# Crystals that contain nickel: calculated transverse speed of sound and volume per atom

The following table summarises the transverse speed of sound and volume per atom obtained so far for 14 crystals that contain nickel. Every value comes from a calculation with PET-OMat-S, run in UPET.

```
crystal       structure  transverse speed of sound (km/s)  volume per atom (Å³)
MnAlNiAu           Pmmm                             2.213                13.952
Ni3Sb4             C2/m                             1.850                18.888
Na2NiCl4           Pbam                             2.289                21.652
TaCo2Ni            Pmm2                             2.537                12.493
TiCo3Ni3W          Pmm2                             3.288                11.657
CoNi2IrSi4       P2_1/m                             3.048                12.771
Fe2NiPd5         I4/mmm                             2.625                14.108
Co2NiPd2Si10       Immm                             2.489                14.137
NiAuSnBi           P3m1                             1.564                21.634
Y2MgNiCu           Cmmm                             2.232                20.981
MnFe4Co6Ni5        Fmmm                             2.941                11.101
In2Ni2Cu           P3m1                             1.893                16.364
Al2Ni3Cu2Rh        Fmm2                             2.751                12.178
Ni3PtAs8            R-3                             2.587                16.782
```

The transverse speed of sound ranges from 1.564 km/s for NiAuSnBi up to 3.288 km/s for TiCo3Ni3W. The table suggests that a higher transverse speed of sound goes, more often than not, with a smaller volume per atom. Against this trend, Ni3PtAs8 combines a higher transverse speed of sound than MnAlNiAu (2.587 km/s versus 2.213 km/s) with a volume per atom that is larger (16.782 Å³ versus 13.952 Å³).